### Survey of band gap, electron affinity and ionisation energy across sheets that contain selenium

This table gives the band gap, electron affinity and ionisation energy of 9 sheets that contain selenium. The values are results of calculations with rVV10 in VASP. A prior relaxation with PBE+D3(BJ) provided the crystal structures.

```
crystal           form  band gap (eV)  electron affinity (eV)  ionisation energy (eV)
MoSe2         3 layers           0.88                     4.2                    5.07
HfSe2     single layer           0.50                     5.0                    5.54
GeSnSe4   single layer           0.15                     5.6                    5.80
GaInSeS   single layer           1.22                     4.7                    5.93
ZnCd3Se4      2 layers           1.26                     4.7                    5.94
GaInSe2   single layer           1.63                     4.4                    6.03
Hf2SeS3   single layer           0.83                     5.2                    6.05
Hf3SeS5       2 layers           0.87                     5.3                    6.13
Sn3Se2S4      2 layers           0.80                     5.4                    6.18
```

On the whole, the band gap is smaller where the electron affinity is larger. This is a tendency, not a law. ZnCd3Se4 is an exception. Its electron affinity is larger than that of MoSe2 (4.7 eV against 4.2 eV). Yet its band gap, 1.26 eV, is larger than that of MoSe2, 0.88 eV.

Another exception appears when Hf3SeS5 is compared with HfSe2. Hf3SeS5 has a larger electron affinity (5.3 eV against 5.0 eV). Its band gap is still larger (0.87 eV against 0.50 eV). Among these crystals, the band gap of GaInSe2 is largest, namely 1.63 eV. That of GeSnSe4 is smallest, namely 0.15 eV.